A table of crystals of space group Immm with their formation energy and transverse speed of sound

We consider 13 crystals of space group Immm. Their formation energy and transverse speed of sound, given in the table, are results of PET-OMAD-S calculations carried out in UPET.

```
crystal,formation energy (eV/atom),transverse speed of sound (km/s)
Cs2PtS2,-0.9830,1.68
La3SeS2,-1.9994,1.85
GaBSbAs,0.7286,2.02
Ba5Se4S,-2.0426,2.06
Ta2AlGe,-0.1545,2.31
Sc2TeS2,-1.7088,2.88
Ta2VC3,-0.6003,3.68
TiTa2C3,-0.8355,3.77
Zr2TiN3,-1.9213,4.39
WMo3Si8,-0.5614,4.72
ZrTi2N3,-1.9152,4.74
HfVB4,-0.8591,5.08
YSc2N3,-1.9740,5.31
```

No consistent connection between the formation energy and the transverse speed of sound can be discerned in these data.